### Calculated ionisation energy and minimum direct gap across films that contain silicon

For 14 films that contain silicon, we calculated ionisation energy and minimum direct gap with r2SCAN as implemented in GPAW 26.7.0, and the results are collected below.

```
crystal         crystal structure              film  ionisation energy (eV)  minimum direct gap (eV)
HfSiC2(11-20)                 R3m             9.8 Å                     3.8                    1.166
Si3Sn(100)                   C2/m   9.9 Å, H-capped                     4.8                    1.231
SiGe(110)             zinc blende  15.7 Å, H-capped                     4.6                    1.108
SiGe3(010)                   Imm2  13.1 Å, H-capped                     4.4                    0.713
ZnSiAsP(010)                   Cc             7.7 Å                     5.5                    1.092
SiGeO4(010)                    Pc            21.2 Å                     8.3                    3.633
MgSiO3(11-20)                 R3c             9.7 Å                     6.7                    4.445
Si2N2O(010)                Cmc2_1            11.1 Å                     6.8                    3.874
SrGaSiH(11-20)               P3m1             8.4 Å                     4.1                    0.876
SnSiO4(100)               P-42_1m             9.1 Å                     7.7                    2.715
Ba2Si(111)           antifluorite            13.9 Å                     2.0                    0.440
AlSiP3(001)                  Pnma            12.1 Å                     5.3                    0.888
ZnSiP2(110)                 I-42d             5.7 Å                     5.7                    0.496
ZrSiGe2O8(010)               Cmmm             9.6 Å                     7.2                    2.402
```

The minimum direct gap runs from 0.440 eV for Ba2Si(111) up to 4.445 eV for MgSiO3(11-20). On the whole, the minimum direct gap follows the ionisation energy: a crystal with a higher ionisation energy usually has a larger minimum direct gap. The tendency does not hold for ZnSiP2(110) and HfSiC2(11-20). The ionisation energy is 5.7 eV for ZnSiP2(110) and 3.8 eV for HfSiC2(11-20), while the minimum direct gap is 0.496 eV and 1.166 eV respectively, so the minimum direct gap of ZnSiP2(110) is smaller. Averaged over the 5 crystals that contain oxygen, the minimum direct gap is 3.414 eV, compared with 0.890 eV for the rest.